**Calculated surface energy, mean nearest-neighbour distance and work function for films that contain hafnium**

For 8 films that contain hafnium, surface energy, mean nearest-neighbour distance and work function were calculated with PBEsol using the unnamed code. The results are listed below.

| crystal | crystal structure | film | surface energy (J/m²) | mean nearest-neighbour distance (Å) | work function (eV) |
|---|---|---|---|---|---|
| HfPtSi2(010) | Pmn2_1 | 22.8 Å | 2.0 | 2.5365 | 3.808 |
| Zr3Hf2N5(100) | C2/m | 13.9 Å | 2.9 | 2.1667 | 3.970 |
| ZrHf2MoPb2(001) | Immm | 7.6 Å | 0.7 | 2.8935 | 4.136 |
| HfTi2N3(10-10) | P-3m1 | 7.9 Å | 2.9 | 2.0175 | 4.083 |
| HfGeSe(100) | P4/nmm | 7.4 Å | 1.4 | 2.6403 | 4.533 |
| HfVN2(11-20) | P-6m2 | 3.6 Å | 1.7 | 1.9753 | 2.774 |
| HfTaNbC3(110) | I4mm | 4.5 Å | 2.0 | 2.1686 | 3.314 |
| ZrHf2TiN4(010) | C2/m | 6.3 Å | 3.0 | 2.0797 | 3.258 |

Mean nearest-neighbour distance and work function tend to rise together: where mean nearest-neighbour distance is larger, work function is usually larger. The tendency does not hold for HfTaNbC3(110) and HfTi2N3(10-10). With mean nearest-neighbour distance values of 2.1686 Å and 2.0175 Å, the work function of HfTaNbC3(110) is smaller: 3.314 eV against 4.083 eV. Of all entries, HfGeSe(100) shows the largest work function and HfVN2(11-20) the smallest: 4.533 eV against 2.774 eV.